Point defects in crystals that contain gallium and their distance to the site's neighbours and change in volume per atom

For 8 point defects in crystals that contain gallium we ran SevenNet-0 calculations in SevenNet. The table shows the resulting distance to the site's neighbours and change in volume per atom.

| crystal | crystal structure | defect | mean distance to neighbours (Å) | change in volume (%) |
|---|---|---|---|---|
| GaIn2As3 | P3m1 | Pb-doped, cell of 36 atoms | 2.851 | 2.27 |
| AlGaInSb3 | Cm | Mg-doped, cell of 24 atoms | 2.818 | -0.78 |
| GaInSbAs | R3m | Cd-doped, cell of 28 atoms | 2.718 | -0.24 |
| Ga4Sb3P | P-43m | 8.33% Se | 2.585 | -1.15 |
| GaAlAs2 | Cm | Ge-doped, cell of 36 atoms | 2.515 | 0.20 |
| Al4GaP5 | Imm2 | Ge-doped, cell of 30 atoms | 2.425 | 0.10 |
| Al2GaIn5N8 | Cm | 10% Ge | 1.959 | -2.08 |
| SrGaSiH | P3m1 | Al-doped, cell of 36 atoms | 1.695 | 0.15 |

We do not see any clear link between change in volume per atom and distance to the site's neighbours for these crystals. Taking only the 3 crystals that contain antimony, the mean distance to the site's neighbours comes to 2.707 Å. The rest of the table gives 2.289 Å.